**Table of density and volume per atom for crystals with the rock-salt structure**

The table lists the density and volume per atom of 12 crystals with the rock-salt structure, which we calculate with HISS in the unnamed code. The mean atomic mass does not come from the calculations: it follows from the formula.

| crystal | density (g/cm³) | mean atomic mass (u) | volume per atom (Å³) |
|---|---|---|---|
| GaN | 7.620 | 41.9 | 9.123 |
| MgO | 3.647 | 20.2 | 9.175 |
| TaN | 15.549 | 97.5 | 10.410 |
| TaP | 11.204 | 106.0 | 15.704 |
| GaP | 5.080 | 50.3 | 16.456 |
| TaAs | 12.112 | 127.9 | 17.539 |
| GaAs | 6.447 | 72.3 | 18.628 |
| GaSb | 6.828 | 95.7 | 23.283 |
| GaBi | 8.999 | 139.4 | 25.715 |
| PbS | 7.542 | 119.6 | 26.339 |
| PbSe | 8.157 | 143.1 | 29.128 |
| PbTe | 8.100 | 167.4 | 34.318 |

The volume per atom ranges from 9.123 Å³ for GaN to 34.318 Å³ for PbTe. We see volume per atom and mean atomic mass move together in most rows: a crystal with a larger volume per atom usually has a higher mean atomic mass. GaAs and TaP go against this tendency. The volume per atom of GaAs is larger (18.628 Å³ against 15.704 Å³), yet its mean atomic mass is lower (72.3 u against 106.0 u). Likewise, GaP shows the larger volume per atom (16.456 Å³, compared with 10.410 Å³ for TaN), while its mean atomic mass is lower: 50.3 u against 97.5 u for TaN.